**The formation energy and minimum direct gap of crystals of four elements**

The following table summarises the formation energy and minimum direct gap obtained so far for 13 crystals of four elements. Every value comes from a calculation with PBEsol, run in VASP 6.6.1.

| crystal | formation energy (eV/atom) | minimum direct gap (eV) |
|---|---|---|
| ScAl2InN4 (P2/m) | −1.07 | 1.88 |
| NaICl2O2 (Cmcm) | −0.86 | 2.91 |
| CsZr2BiO6 (P4/mmm) | −2.59 | 2.56 |
| SrSn2PbO6 (I-42m) | −1.92 | 2.00 |
| Hg3PIO4 (P2_13) | −1.12 | 1.78 |
| BaCaMg4Bi4 (P2/m) | −0.60 | 0.41 |
| Ca2LaTaO6 (I4/m) | −3.08 | 3.55 |
| Al2In4SbP5 (Pm) | −0.25 | 0.27 |
| Mg2GePbO4 (Cm) | −1.72 | 1.72 |
| AlInBAs3 (Cm) | −0.07 | 0.44 |
| TiPbSO2 (Pmm2) | −1.83 | 0.88 |
| Ge2Bi2Te3Se2 (Cm) | −0.15 | 0.27 |
| In2Sb2Te3S3 (Cm) | −0.24 | 0.68 |

Of all the entries, AlInBAs3 shows the highest formation energy, namely −0.07 eV/atom, and Ca2LaTaO6 the lowest, namely −3.08 eV/atom. There is a general tendency for the minimum direct gap to be smaller where the formation energy is higher, even if not every crystal follows it. The comparison between NaICl2O2 and TiPbSO2 runs the other way. Although the formation energy of NaICl2O2 is higher, at −0.86 eV/atom against −1.83 eV/atom, its minimum direct gap is larger, at 2.91 eV against 0.88 eV. Another pair that departs from the tendency is AlInBAs3 and Al2In4SbP5. Although the formation energy of AlInBAs3 is higher, at −0.07 eV/atom compared with −0.25 eV/atom, its minimum direct gap is larger, with 0.44 eV against 0.27 eV for Al2In4SbP5. The 7 crystals that contain oxygen have a mean formation energy of −1.87 eV/atom, against −0.40 eV/atom for the remaining ones.

Whether each of these crystals can be prepared is not something the calculations can answer, and a number of them exist only on paper.